### Computed elastic constant C44, elastic constant C12, elastic constant C13 and band gap for crystals that contain gallium

The table below lists the elastic constant C44, elastic constant C12, elastic constant C13 and band gap of 13 crystals that contain gallium, all calculated with PBEsol in VASP.

```
crystal      structure  C44 (GPa)  C12 (GPa)  C13 (GPa)  band gap (eV)
Li2MgGa       P6_3/mmc       5.12      36.90        4.1          0.000
Al2GaIn2Sb5        R3m      22.17      32.66       26.9          0.000
GaHgSbTe           R3m      19.25      29.43       29.1          0.000
GaIn5SbAs5        P3m1      20.93      38.30       29.5          0.000
Al3GaSb2As2        R3m      29.08      38.69       32.2          0.000
Al2Ga3InP6          R3      36.52      54.13       39.8          1.290
Ga2Se3            R-3c      11.16      69.68       43.8          0.000
Ga2SbP           I-42d      52.47      46.40       47.5          0.794
GaInO2            R-3m      47.55      92.18       57.7          0.000
Al2GaInP4        P-42m      55.54      61.75       61.2          1.461
ScGaAg2S4        I-42m      14.19      74.15       61.6          1.332
GaAu2           I4/mmm      16.10     126.56      130.0          0.000
GaB2PN2          I-4m2     196.93      38.40      135.6          0.765
```

Between Li2MgGa, at 4.1 GPa, and GaB2PN2, at 135.6 GPa, lie the elastic constants C13 of all the other crystals. Where the elastic constant C13 is higher, the elastic constant C12 tends to be higher too. The trend does not hold for GaB2PN2 and Ga2Se3. The elastic constant C13 of GaB2PN2 (135.6 GPa) exceeds that of Ga2Se3 (43.8 GPa), while the elastic constant C12 of GaB2PN2 (38.40 GPa) is lower than the 69.68 GPa of Ga2Se3. On average, the elastic constant C13 comes to 33.0 GPa for the 5 crystals that contain antimony and to 66.7 GPa for the rest. Band gaps from PBEsol usually come out smaller than measured ones.